**Calculated work function and density of states near the Fermi level of films that contain silicon**

10 films that contain silicon are listed below with their work function and density of states near the Fermi level. All values were calculated with PBEsol in VASP.

| crystal | crystal structure | film | work function (eV) | DOS within 0.2 eV of the Fermi level (states/eV per atom) |
|---|---|---|---|---|
| TiPdSi2(010) | P2_1/m | 3.5 Å | 4.6 | 0.778 |
| WMoSi2Ge2(100) | C2/m | 16.0 Å | 4.5 | 0.441 |
| NbWSi4(001) | – | 12 Å, Si at the surface | 4.3 | 0.438 |
| Si3Ge3C2(11-20) | P3m1 | 6.7 Å | 4.4 | 0.248 |
| CoNiSi2(110) | P4/mmm | 11.8 Å | 4.9 | 0.573 |
| Ca5Si2C3O5(100) | – | 9 Å, Si at the surface | 4.1 | 0.540 |
| NiRuSi4(101) | P4/mmm | 12.7 Å | 5.0 | 0.312 |
| TiTaSi2(010) | P-6m2 | 8.7 Å | 3.6 | 0.705 |
| ZrTiSi2(010) | Pmn2_1 | 13.4 Å | 2.7 | 0.557 |
| Sc2CdCu3Si3(10-10) | – | 11 Å, Cd at the surface | 4.5 | 0.510 |

The work function and the density of states near the Fermi level show no consistent connection here. Range of the work function: from 2.7 eV for ZrTiSi2(010) to 5.0 eV for NiRuSi4(101). The 3 crystals that contain titanium have a mean work function of 3.6 eV, the others one of 4.5 eV.